## Calculated formation energy, density and mean nearest-neighbour distance for crystals that contain strontium

We calculate the formation energy, density and mean nearest-neighbour distance of 8 crystals that contain strontium with MACE-MPA-0+D3(BJ) in MACE 0.3.16 and collect the values in the table below. We obtain the mean atomic mass from the formula, not from the calculations.

\begin{tabular}{lrrrrr}
\hline
crystal & structure & formation energy (eV/atom) & density (g/cm³) & mean nearest-neighbour distance (Å) & mean atomic mass (u) \\
\hline
Sr2ZrHfO6 & P4/mbm & -3.56 & 6.5 & 2.1904 & 54.09 \\
SrLaNbZnO6 & F-43m & -2.84 & 6.2 & 2.1580 & 48.08 \\
SrTiO3 & P4/mbm & -3.39 & 5.1 & 2.1161 & 36.70 \\
Sr2CaTi2O7 & I4mm & -3.33 & 4.6 & 2.0830 & 35.25 \\
SrLi2Nb2O7 & Cmcm & -2.82 & 4.6 & 2.0214 & 33.28 \\
Ba2SrSi6N2O12 & P3 & -2.91 & 4.0 & 1.7779 & 32.64 \\
SrCaTi2O6 & Cmmm & -3.37 & 4.5 & 2.0691 & 31.94 \\
SrAl2B2O7 & R32 & -3.03 & 2.7 & 1.5528 & 22.93 \\
\hline
\end{tabular}

Sr2ZrHfO6 has the highest density in the table, 6.5 g/cm³, and SrAl2B2O7 the lowest, 2.7 g/cm³. The table shows a tendency for the density to increase with the mean atomic mass. Compare Ba2SrSi6N2O12 with SrCaTi2O6: Ba2SrSi6N2O12 has the higher mean atomic mass (32.64 u versus 31.94 u) but the lower density (4.0 g/cm³ versus 4.5 g/cm³). Ba2SrSi6N2O12 has heavier atoms than SrCaTi2O6, yet it is less dense. The reason is the larger volume per atom of Ba2SrSi6N2O12, 13.6 Å³ compared with 11.7 Å³, and density is mass per volume.